The ionisation energy, electron affinity and minimum direct gap of 10 films that contain oxygen were calculated with PBE+rVV10L, using VASP, and are collected in the table. Before these calculations, all structures were relaxed with PBEsol.

| crystal | crystal structure | film | ionisation energy (eV) | electron affinity (eV) | minimum direct gap (eV) |
|---|---|---|---|---|---|
| Cu2O(111) | Pn-3m | 9.8 Å | 4.86 | 4.3 | 0.5 |
| CoSbO4(110) | Imma | 6.3 Å | 5.75 | 5.2 | 0.6 |
| ZnO(10-10) | wurtzite | 8.4 Å | 5.80 | 4.8 | 1.0 |
| Mg2ZnO3(10-10) | P-3m1 | 5.2 Å | 5.56 | 4.3 | 1.3 |
| ScGa2InO6(10-10) | P-3m1 | 11.5 Å | 6.40 | 4.5 | 2.0 |
| LiInO2(100) | I4_1/amd | 8.7 Å | 5.54 | 3.6 | 2.0 |
| MgTiBi2O6(11-20) | R-3 | 11.3 Å | 5.69 | 3.7 | 2.2 |
| Li2O(111) | – | 13 Å, Li at the surface | 3.97 | 1.1 | 2.9 |
| MgGeO3(0001) | R-3 | 4.6 Å | 5.04 | 1.8 | 3.3 |
| MgZr2O5(001) | Cmcm | 10.4 Å | 5.37 | 1.7 | 3.8 |

The smallest minimum direct gap in the table is that of Cu2O(111) (0.5 eV), and the largest minimum direct gap is that of MgZr2O5(001) (3.8 eV). The data show a tendency for the minimum direct gap to be smaller in crystals whose electron affinity is larger. Comparing ZnO(10-10) with Cu2O(111) gives a counterexample. The electron affinity of ZnO(10-10) (4.8 eV) exceeds that of Cu2O(111) (4.3 eV), while the minimum direct gap of ZnO(10-10) (1.0 eV) is larger than that of Cu2O(111) (0.5 eV). A mean minimum direct gap of 2.6 eV is found for the 4 crystals that contain magnesium, against 1.5 eV for the rest.